This entry records calculated density, density of states near the Fermi level and volume per atom for 6 crystals of four elements. All values were obtained with PBE+D3(BJ) as implemented in VASP.

\begin{tabular}{lrrrr}
\hline
crystal & structure & density (g/cm³) & DOS within 0.2 eV of the Fermi level (states/eV per atom) & volume per atom (Å³) \\
\hline
Hf2AlPd3Cl2 & I-4m2 & 8.168 & 0.441 & 19.67 \\
MoSnSe2S2 & R3m & 5.802 & 0.264 & 20.83 \\
GaCuTeSe & P-3m1 & 5.731 & 0.620 & 24.62 \\
ZnCuSn2O4 & I4mm & 5.529 & 0.216 & 16.16 \\
NbSnSe2S2 & P2/m & 5.322 & 0.461 & 22.55 \\
V2SbAsS6 & Cm & 3.955 & 0.530 & 20.61 \\
\hline
\end{tabular}

In most cases, a crystal with a larger volume per atom also has a higher density of states near the Fermi level. MoSnSe2S2 and Hf2AlPd3Cl2 run against this tendency. MoSnSe2S2 has the larger volume per atom of the two (20.83 Å³ against 19.67 Å³), yet its density of states near the Fermi level is lower (0.264 states/eV per atom against 0.441 states/eV per atom).